Calculated work function and surface energy of films with (10-10) faces

For this report I calculated the work function and surface energy of 9 films with (10-10) faces, using PBEsol in VASP, and the results are gathered in the table below.

| crystal | crystal structure | film | work function (eV) | surface energy (J/m²) |
|---|---|---|---|---|
| IrRu(10-10) | P-3m1 | 9.4 Å | 5.281 | 3.22 |
| IrMo(10-10) | R-3m | 4.7 Å | 4.885 | 2.92 |
| MgGeN2(10-10) | R-3m | 3.4 Å | 5.355 | 2.38 |
| TaW2N3(10-10) | P-62m | 12.9 Å | 4.584 | 2.27 |
| CuPt(10-10) | R-3m | 6.2 Å | 5.270 | 2.16 |
| Ti2NbAl3(10-10) | P-3m1 | 3.9 Å | 4.122 | 2.06 |
| VInC2(10-10) | P6_3mc | 14.8 Å | 4.902 | 1.66 |
| BaTl2(10-10) | P6_3/mmc | 18.2 Å | 3.931 | 0.82 |
| In3Sb2As(10-10) | P-3m1 | 7.1 Å | 4.224 | 0.52 |

MgGeN2(10-10) comes out with the largest work function in the table, 5.355 eV, whilst BaTl2(10-10) has the smallest work function, 3.931 eV. On the whole, crystals with a larger work function also have a higher surface energy, although the pattern is not perfect. CuPt(10-10) goes against this. Its work function is larger than that of IrMo(10-10) (5.270 eV against 4.885 eV), yet its surface energy is lower (2.16 J/m² against 2.92 J/m²).